**Calculated minimum direct gap and ionisation energy for films that contain calcium**

The table lists minimum direct gap and ionisation energy for 10 films that contain calcium. All values were calculated with HSE06@PBE in GPAW 26.7.0. Before these calculations, the structures had been relaxed with PBEsol.

| crystal | crystal structure | film | minimum direct gap (eV) | ionisation energy (eV) |
|---|---|---|---|---|
| Sr2Ca2SiGe(100) | Pmn2_1 | 9.8 Å | 0.59 | 3.06 |
| CaLiP(10-10) | P-62m | 18.0 Å | 1.62 | 3.30 |
| Ca2NCl(11-20) | R-3m | 7.2 Å | 2.11 | 3.55 |
| CaGeN2(110) | I-42d | 3.8 Å | 2.69 | 5.16 |
| CaO(001) | rock salt | 9.6 Å | 4.29 | 5.30 |
| CaSe(001) | rock salt | 11.8 Å | 3.26 | 5.36 |
| CaC2(010) | C2/c | 8.2 Å | 3.40 | 6.20 |
| CaZrS3(010) | Pnma | 5.5 Å | 2.94 | 6.71 |
| CaSO4(110) | F-43m | 12.0 Å | 6.55 | 8.66 |
| SrCa2F6(100) | I4/mmm | 3.9 Å | 7.94 | 9.00 |

- As a rule, the minimum direct gap is larger in crystals whose ionisation energy is higher.
- Compare CaZrS3(010) with CaO(001). The ionisation energy is 6.71 eV for CaZrS3(010) and 5.30 eV for CaO(001), so it is higher for CaZrS3(010). The minimum direct gap is 2.94 eV for CaZrS3(010) and 4.29 eV for CaO(001), which is smaller for CaZrS3(010).
- The ionisation energy ranges from 3.06 eV for Sr2Ca2SiGe(100) to 9.00 eV for SrCa2F6(100).